## Table of Debye temperature, shear modulus and maximum zone-centre phonon frequency without LO shift, crystals that contain germanium

The table below lists Debye temperature, shear modulus and maximum zone-centre phonon frequency without LO shift for 10 crystals that contain germanium, calculated with SevenNet-0 in SevenNet.

```
crystal,structure,elastic Debye temperature (K),shear modulus (GPa),"max. phonon at Γ, no LO shift (cm⁻¹)"
Ag2HgGeSe4,I-42m,134.54,8.78,240.95
Si2Ge2Sn,Cm,248.69,20.30,393.80
Si5GeSn2,P-42m,302.17,26.70,390.09
Y2SiGeO7,Cm,474.63,49.45,984.13
CeGeO4,I4_1/a,418.90,51.94,685.97
Ti3Co3Si2Ge,P-62m,416.14,53.85,360.51
Nb4Co7Ge6,Im-3m,368.55,60.53,266.66
MgGeN2,I-42d,593.77,72.28,699.88
BeGeN2,I-42d,766.13,115.95,722.23
Ti2SiGeO8,C2/m,792.52,120.41,787.00
```

Crystals with a higher Debye temperature tend to have a higher maximum zone-centre phonon frequency without LO shift as well, though not without exceptions. Compare Ti3Co3Si2Ge with Si2Ge2Sn: Debye temperature 416.14 K against 248.69 K, so Ti3Co3Si2Ge has the higher Debye temperature. Its maximum zone-centre phonon frequency without LO shift, 360.51 cm⁻¹, is still lower than the 393.80 cm⁻¹ of Si2Ge2Sn. BeGeN2 and Y2SiGeO7 are another exception: BeGeN2 has the higher Debye temperature (766.13 K against 474.63 K), yet its maximum zone-centre phonon frequency without LO shift is lower (722.23 cm⁻¹ against 984.13 cm⁻¹). Of all entries, Y2SiGeO7 has the highest maximum zone-centre phonon frequency without LO shift, at 984.13 cm⁻¹. Ag2HgGeSe4 has the lowest, at 240.95 cm⁻¹.